Minimum direct gap, density and volume per atom for a set of crystals that contain gallium

The minimum direct gap, density and volume per atom of 10 crystals that contain gallium were computed with SIESTA, using WC, and are shown in the following table. Unlike the other columns, the mean atomic mass is taken from the formula, not from the calculations.

```
crystal     structure  minimum direct gap (eV)  mean atomic mass (u)  density (g/cm³)  volume per atom (Å³)
GaInN2          P-4m2                      0.3                  53.1             6.48                  13.6
Ga2O3            R-3c                      2.7                  37.5             6.30                   9.9
Ga3InO6            Cm                      1.7                  42.0             6.02                  11.6
AlGa2Sb3           Cm                      0.2                  88.6             5.02                  29.3
Ga3SbAsP         Imm2                      0.2                  72.8             5.01                  24.1
Al3GaSe6           R3                      0.7                  62.4             4.97                  20.9
Zn2Al3GaO8       R-3m                      3.6                  29.2             4.95                   9.8
AlGa7As5P3         Cm                      0.9                  61.4             4.60                  22.2
BeGa2O4        P2_1/m                      2.7                  30.4             4.41                  11.4
Ga4AsP3            Pm                      1.1                  55.8             4.39                  21.1
```

If one sorts the crystals by minimum direct gap, the mean atomic mass mostly moves the other way: a larger minimum direct gap tends to come with a lower mean atomic mass. One exception is AlGa7As5P3. Its minimum direct gap is larger than that of GaInN2 (0.9 eV against 0.3 eV), and still its mean atomic mass, at 61.4 u, is higher than that of GaInN2, at 53.1 u. The 4 crystals that contain oxygen have a mean minimum direct gap of 2.7 eV. For the others, the mean is 0.6 eV.